Net spin moment per atom and density of states near the Fermi level of films with (001) faces

Calculations with vdW-DF-cx in SIESTA gave the net spin moment per atom and density of states near the Fermi level of 10 films with (001) faces. The table below shows the results. All structures were first relaxed with PBEsol. The values were then calculated on these structures.

```
crystal       crystal structure                    film  net moment per atom (μB)  DOS within 0.2 eV of the Fermi level (states/eV per atom)
VO2(001)               P4_2/mnm                   7.0 Å                       0.2                                                        0.5
Nb4CrN5(001)             I4/mmm                  11.0 Å                       0.3                                                        0.5
FeCo2(001)                 Cmcm                   8.1 Å                       1.9                                                        1.1
Co(001)                     fcc                  14.0 Å                       1.6                                                        1.2
AlCo3(001)                    –  8 Å, Al at the surface                       1.0                                                        1.2
NiCu(001)                  C2/m                   4.2 Å                       0.2                                                        1.3
MnCo3(001)                    –  8 Å, Mn at the surface                       1.8                                                        1.4
Ni2Pt(001)                 P2/m                  18.8 Å                       0.6                                                        1.6
Ni5Pd(001)                 P2/m                  12.2 Å                       0.6                                                        1.8
NiPd3(001)                 C2/c                   6.6 Å                       0.4                                                        1.8
```

The 4 crystals that contain cobalt have a mean net spin moment per atom of 1.6 μB. The others have a mean of 0.4 μB. In this table, the density of states near the Fermi level and the net spin moment per atom show no clear relation.